The table below lists mean nearest-neighbour distance, minimum optical phonon frequency and maximum zone-centre phonon frequency without LO shift for 10 crystals that contain cobalt. All values were calculated with SevenNet-l3i5 in SevenNet.

```
crystal         structure  mean nearest-neighbour distance (Å)  min. optical phonon at Γ (cm⁻¹)  max. phonon at Γ, no LO shift (cm⁻¹)
CoPt               P4/mmm                                2.667                           133.19                                 223.4
MnCoS        half-Heusler                                2.354                          −106.61                                 243.0
CoPt3Ge4               Pm                                2.455                            43.24                                 244.1
Ti3CoPd2Ge3          Amm2                                2.486                            77.78                                 268.0
FeCoNi2              Pmmm                                2.449                           104.32                                 285.3
TaCo4Mo             F-43m                                2.489                            54.46                                 359.5
Co3PtSi3Ge             R3                                2.366                            86.21                                 378.1
CoNi2AuSi4             Pm                                2.302                            63.19                                 401.8
CrCoF4               Cmmm                                2.020                          −114.36                                 434.7
CoPdF4               Cmmm                                2.050                            58.31                                 462.1
```

Among these crystals, CoPt has the largest mean nearest-neighbour distance (2.667 Å) and CrCoF4 the smallest (2.020 Å). The maximum zone-centre phonon frequency without LO shift and the mean nearest-neighbour distance broadly move in opposite directions: where the maximum zone-centre phonon frequency without LO shift is higher, the mean nearest-neighbour distance is mostly smaller. For TaCo4Mo and MnCoS the pattern is reversed: TaCo4Mo leads in maximum zone-centre phonon frequency without LO shift (359.5 cm⁻¹ against 243.0 cm⁻¹), yet its mean nearest-neighbour distance is larger (2.489 Å against 2.354 Å).

In the phonon table, negative frequencies denote imaginary modes, which indicate that the structure is not stable in this form.